### Calculated Young's modulus, Poisson's ratio and lattice parameter a of crystals with the rock-salt structure

The Young's modulus, Poisson's ratio and lattice parameter a given here for 11 crystals with the rock-salt structure are calculated values, obtained with SevenNet-l3i5 in SevenNet.

| crystal | Young's modulus (GPa) | Poisson's ratio | a (Å) |
|---|---|---|---|
| AlN | 433 | 0.23 | 4.0635 |
| CuO | 101 | 0.40 | 4.2370 |
| NbN | 142 | 0.42 | 4.4528 |
| HfC | 420 | 0.21 | 4.6505 |
| CdO | 113 | 0.35 | 4.7865 |
| TmN | 300 | 0.21 | 4.8106 |
| ThN | 172 | 0.35 | 5.1753 |
| InP | 71 | 0.34 | 5.5407 |
| YS | 81 | 0.36 | 5.5407 |
| LaSe | 76 | 0.33 | 6.1045 |
| LaTe | 37 | 0.38 | 6.4918 |

The Young's modulus ranges from 37 GPa for LaTe to 433 GPa for AlN. In most cases, the Young's modulus is lower where the lattice parameter a is larger.

An exception is formed by TmN and CuO: TmN has the larger lattice parameter a (4.8106 Å against 4.2370 Å), yet its Young's modulus is higher (300 GPa against 101 GPa). CdO and TmN are nearly alike in lattice parameter a (4.7865 Å and 4.8106 Å) yet differ clearly in Young's modulus (113 GPa and 300 GPa). The 4 crystals that contain nitrogen have a mean Young's modulus of 262 GPa, against 128 GPa for the remaining ones.